Calculations with VASP at the PBE+D3(BJ) level supply the formation energy and mean nearest-neighbour distance of the 8 crystals that contain tin assembled in the table. The mean atomic mass requires no calculation, since it is fixed by the formula of each crystal.

| crystal | structure | mean atomic mass (u) | formation energy (eV/atom) | mean nearest-neighbour distance (Å) |
|---|---|---|---|---|
| Mo3SnS8 | Pmm2 | 55 | -0.665 | 2.4247 |
| W2MoSnS8 | P-6m2 | 70 | -0.698 | 2.4493 |
| MgSnAs2 | R3m | 73 | -0.215 | 2.5756 |
| SnS2 | CdI2 type | 61 | -0.530 | 2.5823 |
| Sn2TeS3 | Pmc2_1 | 77 | -0.379 | 2.6455 |
| Pt2SnTe6 | P-3m1 | 142 | -0.316 | 2.8052 |
| GaGeSnSb3Te8 | Pm | 118 | -0.076 | 2.9202 |
| NaSn2 | Fmmm | 87 | -0.157 | 3.1416 |

The mean nearest-neighbour distance spans the range from 2.4247 Å for Mo3SnS8 to 3.1416 Å for NaSn2. In most of these crystals a larger mean nearest-neighbour distance is matched by a higher mean atomic mass, although this holds as a tendency rather than a rule. A counterexample is provided by NaSn2, whose mean nearest-neighbour distance is larger than that of Pt2SnTe6 (3.1416 Å against 2.8052 Å) while its mean atomic mass is lower (87 u against 142 u).